For 12 films with (010) faces that contain oxygen, I calculated the mean nearest-neighbour distance and surface energy with MACE-MPA-0+D3(BJ) as implemented in MACE 0.3.16. The results are collected in the following table.

| crystal | crystal structure | film | mean nearest-neighbour distance (Å) | surface energy (J/m²) |
|---|---|---|---|---|
| TiSiO4(010) | Cmmm | 12.5 Å | 1.81 | 1.11 |
| ZnCd3O4(010) | C2/m | 4.9 Å | 2.06 | 1.36 |
| NbBiO4(010) | P2/c | 17.2 Å | 2.00 | 0.68 |
| NbVO5(010) | Cm | 5.5 Å | 1.76 | 0.62 |
| Sc2TiSiO7(010) | Cm | 13.0 Å | 1.78 | 1.58 |
| Li2HfO3(010) | C2/c | 4.5 Å | 2.03 | 3.01 |
| BiSbO4(010) | Cmmm | 7.4 Å | 2.05 | 0.53 |
| Na2PbO2(010) | P2_12_12_1 | 10.1 Å | 2.23 | 0.85 |
| TiGeO4(010) | Cmmm | 9.6 Å | 1.88 | 1.32 |
| TaAlN2O(010) | Cc | 9.2 Å | 1.81 | 1.61 |
| Y2Si2O7(010) | P2_1/c | 16.2 Å | 1.75 | 1.29 |
| Li2ZrO3(010) | C2/c | 4.5 Å | 2.04 | 2.66 |

For these crystals, knowing the mean nearest-neighbour distance says little about the surface energy. The mean nearest-neighbour distance of BiSbO4(010) (2.05 Å) is close to that of Li2ZrO3(010) (2.04 Å), whereas the surface energy is 0.53 J/m² for BiSbO4(010) and 2.66 J/m² for Li2ZrO3(010). In this set, the surface energy is highest for Li2HfO3(010) and lowest for BiSbO4(010).